The following table holds calculated values. It gives the net spin moment per atom and density of states near the Fermi level for 13 crystals of the Cu3Au type. The calculations used PBEsol in FLEUR MaX-R8.1.

```
crystal  net moment per atom (μB)  DOS within 0.2 eV of the Fermi level (states/eV per atom)
GdPt3                       1.760                                                        0.7
AlFe3                       1.679                                                        0.6
FeNi3                       1.182                                                        0.7
FePd3                       1.073                                                        0.8
MnPt3                       1.045                                                        0.8
TaFe3                       0.713                                                        1.1
ZrCo3                       0.665                                                        1.2
CrPt3                       0.660                                                        1.2
NdPt3                       0.649                                                        4.1
ErAl3                       0.590                                                        4.0
Fe3Mo                       0.417                                                        1.1
ZnNi3                       0.304                                                        1.0
VPd3                        0.299                                                        1.1
```

No crystal in the table has a density of states near the Fermi level above that of NdPt3, which is 4.1 states/eV per atom. None has a density of states near the Fermi level below that of AlFe3, which is 0.6 states/eV per atom. In most cases, the crystal with the larger net spin moment per atom has the lower density of states near the Fermi level. Compare ZrCo3 with ZnNi3. The net spin moment per atom is larger for ZrCo3 (0.665 μB against 0.304 μB). The density of states near the Fermi level is higher for ZrCo3 (1.2 states/eV per atom against 1.0 states/eV per atom). This runs against the tendency. In net spin moment per atom, CrPt3 and NdPt3 hardly differ (0.660 μB and 0.649 μB). In density of states near the Fermi level they differ clearly (1.2 states/eV per atom and 4.1 states/eV per atom).